The table lists 8 crystals with the half-Heusler structure. For each, it gives the minimum direct gap and minimum optical phonon frequency. The values were calculated with PBEsol in VASP.

```
crystal  minimum direct gap (eV)  min. optical phonon at Γ (cm⁻¹)
HfAlAu                      0.66                           163.22
NbCoPb                      1.29                           182.22
TiGaAu                      0.92                           182.97
TiPtSn                      1.53                           184.09
NbGaPt                      0.49                           191.78
NbFeSb                      1.23                           211.37
ZrNiGe                      0.98                           218.12
NaAlSi                      1.23                           261.65
```

Of all the crystals, NaAlSi reached the highest minimum optical phonon frequency: 261.65 cm⁻¹. HfAlAu had the lowest minimum optical phonon frequency: 163.22 cm⁻¹. We looked for a link between minimum optical phonon frequency and minimum direct gap. The table showed none that was clear.